For 14 films with (100) faces, the table gives the mean nearest-neighbour distance and minimum direct gap as calculated with PBE using VASP.

| crystal | crystal structure | film | mean nearest-neighbour distance (Å) | minimum direct gap (eV) |
|---|---|---|---|---|
| Hg5Te3Se2(100) | Imm2 | 9.2 Å | 2.7024 | 0.643 |
| GaIn2Sb2As(100) | Imm2 | 8.9 Å | 2.6245 | 0.738 |
| MgCd4TeS4(100) | I-4m2 | 8.6 Å | 2.5226 | 1.141 |
| InAuAsCl(100) | Pmn2_1 | 4.1 Å | 2.5165 | 1.135 |
| Ga2AsP(100) | C2/m | 6.6 Å | 2.3639 | 1.583 |
| AlGa3BP5(100) | – | 9 Å, B at the surface | 2.1886 | 0.951 |
| Mg3Zn2Cd3O8(100) | – | 8 Å, Cd at the surface | 2.1220 | 1.377 |
| Sc4InN5(100) | I4/m | 3.6 Å | 2.1179 | 0.893 |
| ZrHfTi2O8(100) | Imm2 | 10.1 Å | 1.9243 | 1.717 |
| HfTiO4(100) | P2_1 | 4.9 Å | 1.9182 | 2.787 |
| ZnO(100) | P4_2/mnm | 8.4 Å | 1.9177 | 1.109 |
| Ga2O3(100) | – | 12 Å, Ga at the surface | 1.8885 | 1.988 |
| NbAlO4(100) | C2/m | 5.8 Å | 1.8534 | 3.822 |
| Al2O3(100) | – | 12 Å, Al at the surface | 1.8023 | 4.392 |

The mean nearest-neighbour distance mostly falls as the minimum direct gap rises across the table. MgCd4TeS4(100) has a larger minimum direct gap than Sc4InN5(100) (1.141 eV against 0.893 eV). Its mean nearest-neighbour distance, at 2.5226 Å, is nevertheless larger than the 2.1179 Å of Sc4InN5(100). At 2.7024 Å, the mean nearest-neighbour distance of Hg5Te3Se2(100) is the largest in the table. That of Al2O3(100), at 1.8023 Å, is the smallest.